Computed shear modulus, effective electron mass and minimum direct gap for crystals that contain oxygen

The table lists 11 crystals that contain oxygen with their shear modulus, effective electron mass and minimum direct gap. All values were calculated with PBE in the unnamed code.

```
crystal             shear modulus (GPa)  electron mass (mₑ)  minimum direct gap (eV)
InAu7O4 (C2/m)                     5.42                 0.7                      0.6
AlInCu2O4 (P-3m1)                 46.96                 0.5                      1.2
SnCO4 (P2_1)                      35.49                 0.5                      1.8
SrAg4PbO4 (C2)                    10.93                 0.7                      2.0
Hf2Sn3O10 (Cmmm)                  90.84                 0.3                      2.2
HfAl2SnO6 (P4/mmm)               116.24                 0.5                      2.3
CaHfAl2O6 (P4/mmm)               131.28                 0.6                      2.9
MgSi2SnO7 (C2)                    67.34                 0.4                      3.3
YGaO3 (R3c)                       63.21                 0.4                      3.6
LaAl3O6 (R3)                      96.43                 0.4                      4.6
LuAl3O6 (R3)                     100.29                 0.4                      5.0
```

The minimum direct gap is largest for LuAl3O6 (5.0 eV) and smallest for InAu7O4 (0.6 eV). Crystals with a higher shear modulus mostly have a larger minimum direct gap as well. Compare HfAl2SnO6 with YGaO3. The shear modulus is 116.24 GPa for HfAl2SnO6 and 63.21 GPa for YGaO3. The minimum direct gap is 2.3 eV for HfAl2SnO6 and 3.6 eV for YGaO3, so it is smaller for the crystal with the higher shear modulus. Likewise, CaHfAl2O6 and LaAl3O6 run against the tendency. For CaHfAl2O6, the shear modulus is 131.28 GPa and the minimum direct gap is 2.9 eV. For LaAl3O6, the values are 96.43 GPa and 4.6 eV. So CaHfAl2O6 has the higher shear modulus but the smaller minimum direct gap.